Crystals that contain niobium, calculated formation energy and elastic constant C11

Below are the calculated formation energy and elastic constant C11 of 14 crystals that contain niobium. All values were obtained with PBE in the unnamed code.

| crystal | formation energy (eV/atom) | C11 (GPa) |
|---|---|---|
| LuNbGe2O8 (I-4m2) | -2.270 | 316.04 |
| Zr3NbB8 (P6/mmm) | -0.949 | 561.22 |
| Na3LiNb2Sb2O12 (R3) | -2.013 | 250.77 |
| Ti6NbN7 (R-3m) | -1.608 | 509.92 |
| Sr2NbAlO6 (P4/mmm) | -2.938 | 325.49 |
| NbWMo2 (Heusler) | -0.108 | 444.32 |
| Ti2Nb3N5 (R-3m) | -1.273 | 477.73 |
| Na3NbSe4 (I-43m) | -0.965 | 35.72 |
| Li2NbVO6 (R-3) | -2.357 | 276.27 |
| NbAu7 (Im-3m) | 0.178 | 136.36 |
| TaNbN (P4/nmm) | -0.688 | 427.05 |
| BaNb2PbO6 (P4/mmm) | -2.408 | 255.29 |
| HfNbN2 (P-6m2) | -1.336 | 524.69 |
| LuNbSi2O8 (I-4m2) | -2.864 | 362.73 |

Of the crystals listed, NbAu7 has the highest formation energy (0.178 eV/atom) and Sr2NbAlO6 the lowest formation energy (-2.938 eV/atom). The elastic constant C11 varies without clear dependence on the formation energy in this table.